**Volume per atom and minimum optical phonon frequency of crystals of space group R3m**

For 15 crystals of space group R3m, the volume per atom and minimum optical phonon frequency were calculated with MACE-MPA-0, using MACE 0.3.16, and the results are collected in the following table. It should be kept in mind that the mean atomic mass is determined by the formula, not by the calculations.

```
crystal       mean atomic mass (u)  volume per atom (Å³)  min. optical phonon at Γ (cm⁻¹)
LaScB6C6                     22.91                 9.604                           -168.6
Na2ZrAlBO6                   24.64                13.032                           -175.8
ZrAlAg2BO6                   40.07                13.223                           -197.2
ZrRuPb2O6                    70.27                13.888                            -96.1
SrZrHfSnO6                   57.20                14.900                           -114.5
Zr3Sn2Pb5O15                 71.48                14.960                            -58.4
Mg3GaAu3Sb                  106.91                20.892                             14.9
LiInS2                       46.47                21.012                             72.5
Mg5SeS4                      32.87                24.051                             42.1
ScAgPBr                      65.93                24.803                             81.1
Al2In3As4P                   72.91                26.336                             34.6
SrCaTeS                      71.84                30.151                             93.9
HgZnTe2                     130.29                33.311                             30.6
Sr4GeTe4Se                  101.25                34.500                            -51.4
GePb9                       193.74                40.338                             10.8
```

The minimum optical phonon frequency and the volume per atom rise together in most cases, though not in every pair of crystals. LiInS2 departs from this tendency. Its minimum optical phonon frequency is higher than that of Sr4GeTe4Se (72.5 cm⁻¹ against -51.4 cm⁻¹), yet its volume per atom is smaller (21.012 Å³ against 34.500 Å³). A mean minimum optical phonon frequency of -180.5 cm⁻¹ is found for the 3 crystals that contain boron, as against 5.0 cm⁻¹ for the rest of the table.

Where the table lists a negative phonon frequency, the frequency is in fact imaginary, and the structure cannot be regarded as stable in this form.